The table lists 6 crystals of space group I4/mmm that contain hydrogen. For each, it gives the mean nearest-neighbour distance and band gap. The values were calculated with PBE in Quantum ESPRESSO.

| crystal | mean nearest-neighbour distance (Å) | band gap (eV) |
|---|---|---|
| Na2PtH4 | 1.90 | 2.150 |
| Li2PtH4 | 1.82 | 1.907 |
| Li2PdH4 | 1.81 | 1.306 |
| ZrH2 | 2.08 | 0.000 |
| HfH2 | 2.05 | 0.000 |
| TiH2 | 1.92 | 0.000 |

Of all the crystals, ZrH2 reached the largest mean nearest-neighbour distance: 2.08 Å. Li2PdH4 had the smallest mean nearest-neighbour distance: 1.81 Å. Mean nearest-neighbour distance and band gap tended to move in opposite directions. A larger mean nearest-neighbour distance usually came with a smaller band gap. Na2PtH4 went against this. Its mean nearest-neighbour distance was larger than that of Li2PdH4 (1.90 Å against 1.81 Å). Yet its band gap was larger: 2.150 eV against 1.306 eV. Down one group, the mean nearest-neighbour distance showed no steady trend: TiH2 1.92 Å, ZrH2 2.08 Å, HfH2 2.05 Å.